Using r2SCAN as implemented in VASP, the band gap, work function and surface energy were calculated for 12 films with (100) faces. The results are shown below.

```
crystal        crystal structure    film  band gap (eV)  work function (eV)  surface energy (J/m²)
Hf2SiC(100)                 Imm2   6.2 Å            0.0                 3.8                    1.8
TaAsP(100)                  C2/m  16.1 Å            0.0                 4.9                    1.7
HfNi2Si2(100)             I4/mmm   3.7 Å            0.0                 4.5                    2.2
In(100)                   I4/mmm   6.7 Å            0.0                 4.2                    0.4
ThOsSi3(100)                I4mm   6.3 Å            0.0                 4.1                    1.6
ThRu2Ge2(100)             I4/mmm   6.4 Å            0.0                 4.1                    2.0
HfNiGe2(100)              Pmn2_1   5.8 Å            0.0                 4.2                    1.4
MgPd2Pt5(100)             I4/mmm   9.7 Å            0.0                 5.2                    2.0
OsS2(100)                   Pnnm  13.5 Å            0.0                 4.9                    2.2
ThBi2(100)                P4/nmm   9.0 Å            0.0                 4.7                    0.9
TaMoO4(100)                 Cmmm   3.5 Å            0.0                 6.2                    1.2
PtIrGe2(100)              Pmn2_1   3.7 Å            0.0                 4.9                    1.1
```

If we sort the crystals by work function, the surface energy goes up and down without a clear pattern.